# Computed minimum optical phonon frequency, Fermi velocity and phonon-limited resistivity at 300 K for crystals that contain zirconium

For 16 crystals that contain zirconium, the table gives the minimum optical phonon frequency, Fermi velocity and phonon-limited resistivity at 300 K, all calculated in the unnamed plane-wave code at the PBEsol level.

\begin{tabular}{lrrrr}
\hline
crystal & structure & min. optical phonon at Γ (cm⁻¹) & mean Fermi velocity (×10⁵ m/s) & resistivity from phonons at 300 K (μΩ cm) \\
\hline
ZrTaGe2 & P4/mmm & 70 & 4.6 & 48.5 \\
MgZr3 & I4/mmm & 110 & 2.6 & 51.1 \\
LaZrN2 & R-3m & 123 & 7.4 & 16.0 \\
Zr3In & I4/mmm & 127 & 3.1 & 46.6 \\
ZrHfB2 & P4/mmm & 142 & 6.6 & 9.6 \\
ZrTaN2 & P-6m2 & 144 & 4.6 & 20.9 \\
ZrHfCO & P4/mmm & 162 & 7.7 & 20.5 \\
ZrHfC & R3m & 167 & 3.9 & 22.3 \\
ZrNbN2 & P-6m2 & 167 & 4.3 & 23.6 \\
ZrTaB2 & P4/mmm & 169 & 7.7 & 6.2 \\
ZrHfCN & P4/mmm & 187 & 8.5 & 12.5 \\
ZrVC2 & R-3m & 190 & 4.1 & 36.5 \\
ZrAlC2 & R-3m & 191 & 4.4 & 19.4 \\
ZrNbC2 & P4/mmm & 221 & 6.7 & 20.5 \\
ZrTiN2 & P4/mmm & 226 & 7.5 & 19.9 \\
ZrVC2 & P-6m2 & 272 & 4.1 & 22.5 \\
\hline
\end{tabular}

The Fermi velocity ranges from 2.6 ×10⁵ m/s for MgZr3 up to 8.5 ×10⁵ m/s for ZrHfCN. In most cases, the crystals with a higher phonon-limited resistivity at 300 K show a lower Fermi velocity.

ZrTaGe2 and ZrHfC go against the trend. With 48.5 μΩ cm against 22.3 μΩ cm, ZrTaGe2 has the higher phonon-limited resistivity at 300 K, yet its Fermi velocity of 4.6 ×10⁵ m/s is higher than the 3.9 ×10⁵ m/s of ZrHfC. Although the phonon-limited resistivity at 300 K of ZrTaN2 (20.9 μΩ cm) is close to that of ZrHfCO (20.5 μΩ cm), the Fermi velocity is quite different: 4.6 ×10⁵ m/s for ZrTaN2 and 7.7 ×10⁵ m/s for ZrHfCO.